# A comparison of density, mean nearest-neighbour distance and band gap across crystals of space group P6_222

This table summarises the density, mean nearest-neighbour distance and band gap of 13 crystals of space group P6_222. The values are not measured but were calculated with r2SCAN in VASP.

```
crystal  density (g/cm³)  mean nearest-neighbour distance (Å)  band gap (eV)
MoGe2              8.876                                 2.65            0.0
CO2                3.019                                 1.39            6.9
SiS2               1.941                                 2.14            2.4
MoSi2              6.322                                 2.56            0.2
Mg2Cu              3.512                                 2.68            0.0
NbGe2              8.172                                 2.67            0.0
CdF2               2.584                                 2.12            4.4
Mg2Ni              3.566                                 2.62            0.0
SnO2               3.677                                 1.92            2.6
ZnF2               2.532                                 1.90            4.8
WAs2              11.382                                 2.70            0.0
HfO2               4.785                                 1.94            5.0
Mg2Pt              7.219                                 2.72            0.0
```

The mean nearest-neighbour distance is largest for Mg2Pt, at 2.72 Å, and smallest for CO2, at 1.39 Å. The table shows a broad inverse tendency: where the band gap is larger, the mean nearest-neighbour distance is usually smaller. One departure concerns CdF2 and SnO2. With a band gap of 4.4 eV, CdF2 exceeds SnO2 (2.6 eV), while its mean nearest-neighbour distance, at 2.12 Å, is larger than that of SnO2, at 1.92 Å.